The following table holds calculated density of states near the Fermi level and defect formation energy for 11 niobium vacancies. We run all calculations with PBE in GPAW.

```
crystal     crystal structure                                      defect  DOS within 0.4 eV of the Fermi level (states/eV per atom)  defect formation energy (eV)
NbCo2             cubic Laves                Nb vacancy, cell of 23 atoms                                                      1.497                          2.33
Nb3Rh                   Pm-3n                Nb vacancy, cell of 31 atoms                                                      0.970                          2.54
NbW2                   I4/mmm                Nb vacancy, cell of 26 atoms                                                      0.655                          4.73
Ti2TaNbRu4             P4/mmm                Nb vacancy, cell of 31 atoms                                                      0.520                          0.71
TaNbC2                  P-6m2                Nb vacancy, cell of 35 atoms                                                      0.431                          5.04
ZrTaNb2Si8               C222                Nb vacancy, cell of 35 atoms                                                      0.304                          3.69
Ta2NbC3                  Immm                Nb vacancy, cell of 29 atoms                                                      0.277                          3.88
NbSF2                  P4/mmm                Nb vacancy, cell of 31 atoms                                                      0.272                          0.78
Hf5Nb3N8                 P2/m  Nb vacancy (site 1 of 2), cell of 31 atoms                                                      0.269                          0.56
Ta2NbN3                Pmc2_1                Nb vacancy, cell of 23 atoms                                                      0.250                          4.30
TaNbN2                   Pmm2                Nb vacancy, cell of 31 atoms                                                      0.222                          3.52
```

Sorting by density of states near the Fermi level does not bring the defect formation energy values into any clear order. The 6 crystals that contain tantalum have a mean density of states near the Fermi level of 0.334 states/eV per atom, the others one of 0.733 states/eV per atom. The density of states near the Fermi level ranges from 0.222 states/eV per atom for the Nb vacancy in TaNbN2 to 1.497 states/eV per atom for the Nb vacancy in NbCo2.

The defects are neutral, and their energies refer to atoms exchanged with the pure elements.